### A table of point defects in crystals that contain fluorine with their distance to the site's neighbours and maximum gap near the Fermi level

The table below listed the distance to the site's neighbours and maximum gap near the Fermi level of 9 point defects in crystals that contain fluorine, all calculated with PBEsol in GPAW.

```
crystal   crystal structure                             defect  mean distance to neighbours (Å)  max. gap near the Fermi level (eV)
NaMgF3                 Cmcm                           16.7% Ga                             2.12                                4.39
KIF4                 I4/mcm          S-doped, cell of 24 atoms                             1.79                                1.29
MnF2               P4_2/mnm         Ni-doped, cell of 24 atoms                             2.03                                0.95
Y2PF3                  Cmmm          C-doped, cell of 24 atoms                             2.53                                0.80
Mg3CdF8                Cmcm         In-doped, cell of 24 atoms                             2.19                                3.84
SnF2               P4_12_12         In-doped, cell of 24 atoms                             2.19                                1.52
CsCdF3     cubic perovskite                             25% Al                             1.86                                2.88
BaSrI2F2             P2_1/m          S-doped, cell of 24 atoms                             3.06                                2.50
TlGeF3                    –  Zn-doped, sheet, cell of 20 atoms                             2.57                                1.73
```

Of all entries, S-doped BaSrI2F2 had the largest distance to the site's neighbours (3.06 Å) and S-doped KIF4 the smallest distance to the site's neighbours (1.79 Å). Comparing the columns for maximum gap near the Fermi level and distance to the site's neighbours revealed no clear tendency in either direction.